Computed maximum atomic spin moment and degree of spin polarisation near the Fermi level across crystals that contain manganese

For 12 crystals that contain manganese, the maximum atomic spin moment and degree of spin polarisation near the Fermi level were calculated with vdW-DF-C09 using SIESTA 5.4.2, and the results are collected in the following table. The crystal structures had been relaxed beforehand with PBEsol.

```
crystal    structure  max. spin moment of an atom (μB)  degree of spin polarisation (%)
Mn3Ni3Sn2       Amm2                               2.2                             6.94
MnCo2         I4/mcm                               1.1                            10.65
RbKMn2O3        R-3m                               3.7                            13.85
Mn4Al5Co      P4/mmm                               2.2                            27.39
Mn4Al5Ni      P4/mmm                               2.1                            32.45
Mn3Ga          Fm-3m                               1.2                            33.90
MnNi5Pt2        Cmmm                               3.1                            38.00
BaMn2P2       I4/mmm                               1.4                            41.06
MnFe4         I4/mmm                               2.2                            43.84
Mn2NiPd       P4/mmm                               3.6                            47.32
Ta2MnFe       P4/mmm                               0.9                            57.58
MnBiO3           R3c                               3.6                            93.33
```

Judging from these values, degree of spin polarisation near the Fermi level and maximum atomic spin moment are not related in any evident manner. The degree of spin polarisation near the Fermi level spans from 6.94 % for Mn3Ni3Sn2 up to 93.33 % for MnBiO3.